For 8 crystals that contain tin, the effective hole mass, Young's modulus and maximum zone-centre phonon frequency without LO shift were calculated with GPAW at the PBE level. The results are given in the table. The column for the mean atomic mass is given by the formula and does not depend on the calculations.

\begin{tabular}{lrrrr}
\hline
crystal & hole mass (mₑ) & mean atomic mass (u) & Young's modulus (GPa) & max. phonon at Γ, no LO shift (cm⁻¹) \\
\hline
SnSiO4 (Cmmm) & 1.4 & 35.13 & 312.1 & 804 \\
Si4SnC5 (P3m1) & 0.6 & 29.11 & 354.9 & 903 \\
SiSnC2 (P6\_3mc) & 0.5 & 42.70 & 276.6 & 857 \\
GeSnO4 (Cmmm) & 1.4 & 42.56 & 260.8 & 756 \\
SiSn (zinc blende) & 0.1 & 73.40 & 91.8 & 336 \\
CsSnI2Cl (Pmmm) & 0.4 & 108.17 & 15.5 & 110 \\
CdSnS3 (R-3) & 0.8 & 65.46 & 32.0 & 319 \\
GeSnS2 (R3m) & 0.2 & 63.86 & 52.9 & 240 \\
\hline
\end{tabular}

A higher maximum zone-centre phonon frequency without LO shift is, in most cases, accompanied by a higher Young's modulus. Not every pair fits. For SiSnC2 the maximum zone-centre phonon frequency without LO shift is 857 cm⁻¹ and the Young's modulus is 276.6 GPa. For SnSiO4 they are 804 cm⁻¹ and 312.1 GPa. The Young's modulus of SiSnC2 is lower, although its maximum zone-centre phonon frequency without LO shift is higher. The maximum zone-centre phonon frequency without LO shift ranges from 110 cm⁻¹ for CsSnI2Cl to 903 cm⁻¹ for Si4SnC5. When the crystals are divided according to whether they contain silicon, mean maximum zone-centre phonon frequencies without LO shift of 725 cm⁻¹ (for the 4 that do) and 356 cm⁻¹ (for the others) are found.